The table lists transverse speed of sound, elastic constant C11, elastic constant C13 and mean nearest-neighbour distance for 8 crystals of three elements. All values are calculated with PBEsol in GPAW.

```
crystal,transverse speed of sound (km/s),C11 (GPa),C13 (GPa),mean nearest-neighbour distance (Å)
AgInTe2 (I-42d),1.563,57,39.47,2.7553
K2GeF6 (P-3m1),1.947,62,13.99,2.0489
LiSbS2 (P-3m1),2.554,100,21.09,2.7041
Zn3TeSe2 (I-4m2),2.209,104,48.36,2.4818
InCu2Au (P-3m1),1.507,128,105.54,2.6746
Ge3Se2S (P-3m1),3.043,133,46.75,2.7279
TiWN (P3m1),3.553,491,191.88,2.0760
NbRhIr2 (P4/mmm),3.486,531,228.12,2.7349
```

Of all entries, NbRhIr2 has the highest elastic constant C13 and K2GeF6 the lowest elastic constant C13, with 228.12 GPa and 13.99 GPa. Mostly, a crystal with a higher elastic constant C13 also has a higher elastic constant C11. For AgInTe2 the elastic constant C13 is higher than for K2GeF6 (39.47 GPa, 13.99 GPa), but the elastic constant C11 is lower (57 GPa, 62 GPa).